## Calculated minimum direct gap and volume per atom of crystals that contain hafnium

Using Quantum ESPRESSO at the PBEsol level, we have calculated the minimum direct gap and volume per atom of 6 crystals that contain hafnium. The results are collected in the table below. The mean atomic mass is not a calculated quantity but follows directly from the chemical formula.

| crystal | minimum direct gap (eV) | volume per atom (Å³) | mean atomic mass (u) |
|---|---|---|---|
| Zr3HfO8 (P-4m2) | 4.12 | 11.04 | 48.3 |
| Ca3HfGeO7 (I4mm) | 3.35 | 12.61 | 40.3 |
| CaZrHfPbO6 (I-4) | 3.33 | 13.31 | 61.3 |
| CaHfO3 (cubic perovskite) | 4.03 | 13.52 | 53.3 |
| HfMoO5 (Pmn2_1) | 0.83 | 14.14 | 50.6 |
| HfSe2 (P2_1/c) | 0.84 | 22.42 | 112.1 |

The minimum direct gap and the volume per atom broadly move in opposite directions: where the former is larger, the latter is usually smaller. One exception is CaHfO3 relative to Ca3HfGeO7. The minimum direct gap is 4.03 eV for CaHfO3 and 3.35 eV for Ca3HfGeO7, but the volume per atom of CaHfO3, 13.52 Å³, is larger than the 12.61 Å³ of Ca3HfGeO7.

Across the table, the volume per atom spans from 11.04 Å³ in Zr3HfO8 up to 22.42 Å³ in HfSe2. The minimum direct gap of HfMoO5 (0.83 eV) is very close to that of HfSe2 (0.84 eV), whereas their volumes per atom are distinctly different, at 14.14 Å³ and 22.42 Å³ respectively.